# Crystals that contain fluorine and their calculated formation energy, density and mean nearest-neighbour distance

The table lists the formation energy, density and mean nearest-neighbour distance of 11 crystals that contain fluorine, calculated with PET-MAD-S 1.6 in UPET. The mean atomic mass requires no calculation, since it is fixed by the chemical formula.

<table>
<tr><th>crystal</th><th>structure</th><th>formation energy (eV/atom)</th><th>mean atomic mass (u)</th><th>density (g/cm³)</th><th>mean nearest-neighbour distance (Å)</th></tr>
<tr><td>Mg2MoN2F</td><td>P-6m2</td><td>−1.3981</td><td>31.9</td><td>4.74</td><td>1.976</td></tr>
<tr><td>Cs2HF</td><td>R-3m</td><td>−1.5582</td><td>71.5</td><td>4.05</td><td>3.055</td></tr>
<tr><td>AlPbS2F</td><td>P4/mmm</td><td>−1.6020</td><td>63.5</td><td>6.00</td><td>2.331</td></tr>
<tr><td>LuAgPF</td><td>R3m</td><td>−1.7210</td><td>83.2</td><td>8.37</td><td>2.413</td></tr>
<tr><td>TlSbF8</td><td>Amm2</td><td>−2.2267</td><td>47.8</td><td>5.77</td><td>1.988</td></tr>
<tr><td>Cs2TeBrF6</td><td>Fm-3m</td><td>−2.2468</td><td>58.7</td><td>3.89</td><td>2.418</td></tr>
<tr><td>Na2PtF6</td><td>P-3m1</td><td>−2.2526</td><td>39.4</td><td>5.30</td><td>2.083</td></tr>
<tr><td>TiZnF6</td><td>R-3</td><td>−3.3035</td><td>28.4</td><td>3.65</td><td>1.890</td></tr>
<tr><td>RbMg2TlF6</td><td>P4/mmm</td><td>−3.3333</td><td>45.2</td><td>5.60</td><td>2.199</td></tr>
<tr><td>CaMg3F8</td><td>Pm-3m</td><td>−3.8034</td><td>22.1</td><td>3.39</td><td>2.176</td></tr>
<tr><td>SrF2</td><td>Pnma</td><td>−4.2442</td><td>41.9</td><td>4.71</td><td>2.464</td></tr>
</table>

Cs2HF has the largest mean nearest-neighbour distance in the table (3.055 Å), and TiZnF6 the smallest mean nearest-neighbour distance (1.890 Å). Crystals with a larger mean nearest-neighbour distance tend to have a higher mean atomic mass.

SrF2 and AlPbS2F run counter to this trend. The mean nearest-neighbour distance is 2.464 Å for SrF2 and 2.331 Å for AlPbS2F, whereas the mean atomic mass is 41.9 u and 63.5 u, so that the mean atomic mass of SrF2 is lower despite its larger mean nearest-neighbour distance. LuAgPF (2.413 Å) and Cs2TeBrF6 (2.418 Å) are nearly matched in mean nearest-neighbour distance. Their mean atomic mass, by contrast, is 83.2 u and 58.7 u, respectively.